Below are outward shift of the neighbours and defect formation energy of 8 ruthenium vacancies. All values were calculated with MACE-MPA-0 in MACE.

```json
[
  {"crystal": "Ba3ZnRu2O9", "crystal structure": "P-3m1", "defect": "Ru vacancy, cell of 29 atoms", "mean outward shift of neighbours (Å)": 0.218, "defect formation energy (eV)": 5.49},
  {"crystal": "Ru6WMo", "crystal structure": "P-6m2", "defect": "Ru vacancy (site 2 of 2), cell of 23 atoms", "mean outward shift of neighbours (Å)": -0.021, "defect formation energy (eV)": 2.86},
  {"crystal": "Ru", "crystal structure": "fcc", "defect": "Ru vacancy, cell of 26 atoms", "mean outward shift of neighbours (Å)": 0.033, "defect formation energy (eV)": 2.69},
  {"crystal": "PtRu2", "crystal structure": "R32", "defect": "Ru vacancy (next to 4 Pt and 8 Ru), cell of 23 atoms", "mean outward shift of neighbours (Å)": -0.012, "defect formation energy (eV)": 1.71},
  {"crystal": "Al3CoRu2", "crystal structure": "Cmmm", "defect": "Ru vacancy, cell of 23 atoms", "mean outward shift of neighbours (Å)": -0.022, "defect formation energy (eV)": 1.59},
  {"crystal": "ScRuP", "crystal structure": "P-62m", "defect": "Ru vacancy, cell of 26 atoms", "mean outward shift of neighbours (Å)": -0.003, "defect formation energy (eV)": 1.40},
  {"crystal": "ZrRu", "crystal structure": "CsCl type", "defect": "Ru vacancy, cell of 31 atoms", "mean outward shift of neighbours (Å)": -0.043, "defect formation energy (eV)": 0.78},
  {"crystal": "RuGe", "crystal structure": "P2_13", "defect": "Ru vacancy, cell of 31 atoms", "mean outward shift of neighbours (Å)": -0.055, "defect formation energy (eV)": 0.32}
]
```

The defect formation energy of the Ru vacancy in Ba3ZnRu2O9, 5.49 eV, is the highest in the table. That of the Ru vacancy in RuGe, 0.32 eV, is the lowest. Defect formation energy tends to be higher where outward shift of the neighbours is larger. The Ru vacancy in ScRuP and the Ru vacancy in Ru6WMo go against this: the Ru vacancy in ScRuP has the larger outward shift of the neighbours (-0.003 Å against -0.021 Å) but the lower defect formation energy (1.40 eV against 2.86 eV). The defect energies are for neutral defects, with atoms exchanged with the pure elements.